Each row of the table is one of 11 crystals of two elements. The elastic constant C11 and shear modulus are given for each. The calculations used LDA and were run in GPAW.

```
crystal,C11 (GPa),shear modulus (GPa)
MgTe (wurtzite),54.76,11.9
Mg3Ni (Cu3Au type),85.85,33.8
ZnS (zinc blende),117.73,37.8
SiSn (wurtzite),125.73,40.2
AlRh (CsCl type),322.48,99.2
NbGe (rock salt),394.82,61.4
SrB6 (Pm-3m),447.28,117.7
TiB (rock salt),464.80,86.9
LuB2 (P6/mmm),474.91,193.9
MnFe2 (CdI2 type),633.90,184.2
BN (wurtzite),992.23,405.3
```

A rough rule holds in this set. A higher elastic constant C11 tends to come with a higher shear modulus. Treat it as a tendency only. Here is a case that breaks the rule. NbGe has an elastic constant C11 of 394.82 GPa, AlRh one of 322.48 GPa. So the elastic constant C11 is higher for NbGe. Its shear modulus is 61.4 GPa, though, and that is lower than 99.2 GPa for AlRh. Start with the extremes. BN has the highest shear modulus in the table, at 405.3 GPa. MgTe has the lowest, at 11.9 GPa.